### Maximum atomic spin moments of crystals that contain oxygen

We calculate the maximum atomic spin moments of 18 crystals that contain oxygen with WC in SIESTA and collect the values in the table below. The structures come from a prior relaxation with LDA. The mean atomic mass does not come from the calculations. It follows from the formula.

```
crystal            mean atomic mass (u)  max. spin moment of an atom (μB)
MnPt6O8 (Fm-3m)                   90.23                               2.7
CrPdSeO (Cm)                      63.35                               2.4
Hf3VO8 (Pmm2)                     59.53                               1.0
Hf2TiTaO8 (Pmm2)                  59.48                               0.8
La2MnRuO6 (Fm-3m)                 52.98                               2.5
Hf2TiMoO8 (Pmm2)                  52.40                               1.5
BaSrRu2O6 (Imm2)                  52.31                               1.1
Hf2TiNbO8 (Pmm2)                  52.15                               0.5
La2TiMnO6 (Fm-3m)                 47.66                               1.3
La2TiVO6 (Fm-3m)                  47.26                               1.2
CdNi2O4 (spinel)                  41.97                               0.7
AuRuC2O6 (R-3)                    41.81                               0.5
ZnCdNi4O8 (F-43m)                 38.61                               0.7
FeAuC2O6 (R-3)                    37.28                               3.9
CrAuC2O6 (R-3)                    36.90                               2.7
VAuC2O6 (R-3)                     36.79                               1.8
MnNi6O8 (Fm-3m)                   35.67                               2.5
ZnNi2O4 (spinel)                  35.25                               0.8
```

Across these crystals, the maximum atomic spin moment does not follow the mean atomic mass in any clear way.